# Table of Fermi velocity and density of states near the Fermi level for crystals of the CdI2 type

This page collects Fermi velocity and density of states near the Fermi level for 8 crystals of the CdI2 type. All values come from TPSS calculations in VASP. We relax the crystal structures with PBE+D3(BJ) before these calculations.

```
crystal  mean Fermi velocity (×10⁵ m/s)  DOS within 0.2 eV of the Fermi level (states/eV per atom)
GeSe2                             3.315                                                       0.27
VS2                               3.373                                                       0.69
VSe2                              3.579                                                       0.52
TiSe2                             4.169                                                       0.30
PtSe2                             4.585                                                       0.24
NbTe2                             4.648                                                       0.64
NbSe2                             5.236                                                       0.54
ZrTe2                             5.454                                                       0.33
```

At the top of the range for Fermi velocity stands ZrTe2 with 5.454 ×10⁵ m/s. At the bottom stands GeSe2 with 3.315 ×10⁵ m/s. Across the table, density of states near the Fermi level and Fermi velocity vary without a clear pattern between them.